# The Grüneisen parameter, shear modulus and volume per atom of selected crystals that contain potassium, as calculated

The data set covers 12 crystals that contain potassium. For each of them the Grüneisen parameter, shear modulus and volume per atom were calculated in UPET 0.3.1 with PET-OMAD-S, and the results are listed in the table.

```
crystal    structure  Grüneisen parameter at 300 K  shear modulus (GPa)  volume per atom (Å³)
K4Li4Te3S       I4mm                         1.151                   13                27.228
K2Mg2SbP        Imma                         1.219                   16                28.098
KCl        rock salt                         1.633                   10                30.404
K2PdC2         P-3m1                         1.147                   16                23.410
KNa3I4         Pm-3m                         1.567                    7                35.867
KLaO2           R-3m                         1.717                   70                17.974
CsK3Cl4        Pm-3m                         1.630                    9                33.876
RbKBr2        P4/mmm                         1.657                    7                37.807
Rb3KF4         Pm-3m                         1.549                   15                21.385
K7NaS4         P-43m                         1.473                   10                31.695
K3LaY2Te6       C2/m                         1.426                   15                35.380
K2Li2SeS        Imma                         1.319                   16                22.410
```

- Looking at the volume per atom and the shear modulus side by side, one tends to fall as the other rises: a larger volume per atom mostly comes with a lower shear modulus.
- One departure from this trend is K3LaY2Te6: its volume per atom of 35.380 Å³ is larger than that of KCl (30.404 Å³), yet its shear modulus, 15 GPa, is higher than the 10 GPa of KCl.
- A further exception is K2Mg2SbP, which has a larger volume per atom than Rb3KF4 (28.098 Å³ against 21.385 Å³), yet its shear modulus, at 16 GPa, is higher than that of Rb3KF4, which is 15 GPa.
- The volume per atom is largest for RbKBr2, with 37.807 Å³, and smallest for KLaO2, with 17.974 Å³.